**Density and lattice parameter a of crystals with the rutile structure**

We take 15 crystals with the rutile structure and compare their density and lattice parameter a, calculated with PBEsol using VASP.

```
crystal  density (g/cm³)  a (Å)
PbF2               6.712   5.59
GeSe2              5.497   6.08
CaH2               1.531   5.00
RuPb2             11.171   6.74
MgH2               1.456   4.47
BeH2               1.098   3.81
RuO2               7.160   4.47
WS2                7.629   5.84
HfSe2              7.374   6.34
OsO2              11.562   4.47
TeO2               6.141   5.05
RuSe2              7.236   5.58
PbS2               5.745   6.28
PbI2               5.674   7.55
TaO2              10.092   4.95
```

Knowing the density here tells you little about the lattice parameter a. Averaged over the 4 crystals that contain lead, the lattice parameter a is 6.54 Å, against 5.10 Å for the rest.